Calculations with MACE-MPA-0 in MACE yield the mean nearest-neighbour distance and surface energy for 17 films with (001) faces. These values make up the table.

\begin{tabular}{lrrrr}
\hline
crystal & crystal structure & film & mean nearest-neighbour distance (Å) & surface energy (J/m²) \\
\hline
WMo(001) & P2\_1/m & 10.4 Å & 2.6658 & 3.199 \\
W2MoSi6(001) & C2/m & 8.9 Å & 2.5131 & 2.635 \\
WSi2(001) & I4/mmm & 7.8 Å & 2.5495 & 2.300 \\
HfPtSi(001) & Pnma & 11.2 Å & 2.5531 & 2.085 \\
Pt(001) & fcc & 9.9 Å & 2.7812 & 2.039 \\
ZrNi(001) & Cmcm & 12.2 Å & 2.6083 & 1.749 \\
MnGe(001) & P2\_13 & 9.4 Å & 2.4609 & 1.243 \\
ScNbO4(001) & P2/c & 10.1 Å & 1.9446 & 1.096 \\
Al(001) & fcc & 10.0 Å & 2.8532 & 0.997 \\
Au(001) & fcc & 12.4 Å & 2.9347 & 0.879 \\
SiO2(001) & C2/c & 3.4 Å & 1.6935 & 0.868 \\
CaO(001) & rock salt & 9.7 Å & 2.3616 & 0.679 \\
CuAuSn2(001) & Pnnm & 6.6 Å & 2.7077 & 0.628 \\
CaAg(001) & Cmcm & 11.7 Å & 3.0291 & 0.589 \\
CoTe2(001) & Pnnm & 5.9 Å & 2.4484 & 0.579 \\
Sr2CuO4(001) & I4/mmm & 6.2 Å & 2.1414 & 0.521 \\
MgPb(001) & Pmma & 10.7 Å & 3.2176 & 0.363 \\
\hline
\end{tabular}

The mean nearest-neighbour distance and the surface energy show no clear relation in this table.